Table of maximum gap near the Fermi level and maximum atomic spin moment for point defects in crystals that contain oxygen

Calculations with BEEF-vdW in VASP 6.6.1 gave the maximum gap near the Fermi level and maximum atomic spin moment of 8 point defects in crystals that contain oxygen. These values are collected in the table. All structures had first been relaxed with r2SCAN.

```
crystal    crystal structure                      defect  max. gap near the Fermi level (eV)  max. spin moment of an atom (μB)
SrHfO3                I4/mcm   K-doped, cell of 30 atoms                                4.23                               0.1
LaNbO4                  C2/c  Sr-doped, cell of 24 atoms                                4.21                               0.1
MgO                rock salt  Re-doped, cell of 54 atoms                                3.27                               0.8
Ca2Sn3O8                C2/m  Ga-doped, cell of 26 atoms                                2.79                               0.1
Mg2BiAsO6               Cmcm                     4.17% P                                1.65                               0.3
BiFeO3                   R3c  Cr-doped, cell of 30 atoms                                0.66                               3.8
Ta2VO6              P4_2/mnm  Bi-doped, cell of 36 atoms                                0.36                               2.2
SrTiO3      cubic perovskite   C-doped, cell of 40 atoms                                0.23                               0.7
```

K-doped SrHfO3 has the largest maximum gap near the Fermi level in the table, at 4.23 eV. C-doped SrTiO3 has the smallest, at 0.23 eV. The maximum atomic spin moment tends to fall as the maximum gap near the Fermi level rises. It is mostly smaller where the maximum gap near the Fermi level is larger. Re-doped MgO and Mg2BiAsO6 with 4.17% P break the tendency. With 3.27 eV, the maximum gap near the Fermi level of Re-doped MgO is larger than the 1.65 eV of Mg2BiAsO6 with 4.17% P. Its maximum atomic spin moment, 0.8 μB, is larger than the 0.3 μB of Mg2BiAsO6 with 4.17% P.